For 17 crystals of two elements, the transverse speed of sound, density, elastic constant C12 and elastic constant C44 were obtained from PET-OMAD-S calculations in UPET and are collected in the following table.

| crystal | structure | transverse speed of sound (km/s) | density (g/cm³) | C12 (GPa) | C44 (GPa) |
|---|---|---|---|---|---|
| RbH | rock salt | 1.815 | 2.75 | 7.51 | 7.63 |
| Na3P | P6_3/mmc | 2.857 | 1.79 | 20.39 | 11.10 |
| Na2O | antifluorite | 3.512 | 2.42 | 20.82 | 23.51 |
| ScSe | rock salt | 2.826 | 5.24 | 28.78 | 21.14 |
| HgTe | zinc blende | 1.052 | 7.86 | 34.89 | 15.05 |
| AgBr | rock salt | 1.172 | 6.82 | 38.92 | 5.94 |
| CaZn5 | P6/mmm | 2.571 | 6.08 | 44.03 | 45.14 |
| ScSe | NiAs type | 2.809 | 5.17 | 44.10 | 74.12 |
| SnC3 | P-4m2 | 4.345 | 6.33 | 70.07 | 154.14 |
| Cu3Sn | Cu3Au type | 1.928 | 9.28 | 92.36 | 37.21 |
| SnC | rock salt | 3.674 | 8.14 | 93.40 | 126.84 |
| MgO | rock salt | 5.963 | 3.57 | 97.24 | 149.28 |
| AlCo | P2_13 | 3.560 | 6.09 | 111.66 | 68.95 |
| Cu2O | Pn-3m | 0.788 | 6.30 | 124.30 | 11.72 |
| NiAs | NiAs type | 2.321 | 7.94 | 125.95 | 53.20 |
| Ir3Si2 | P-3m1 | 2.530 | 14.99 | 184.27 | 117.44 |
| WC | WC type | 4.036 | 15.76 | 190.72 | 271.39 |

The highest transverse speed of sound in the table is found for MgO (5.963 km/s), and the lowest for Cu2O (0.788 km/s). A tendency for the elastic constant C44 to be higher in crystals whose transverse speed of sound is higher can be seen in the table. An exception is found for Na3P and Cu3Sn. The transverse speed of sound of Na3P is higher (2.857 km/s against 1.928 km/s), yet its elastic constant C44 is lower (11.10 GPa against 37.21 GPa). For the 3 crystals that contain carbon, the transverse speed of sound averages 4.018 km/s, against 2.550 km/s for all other entries.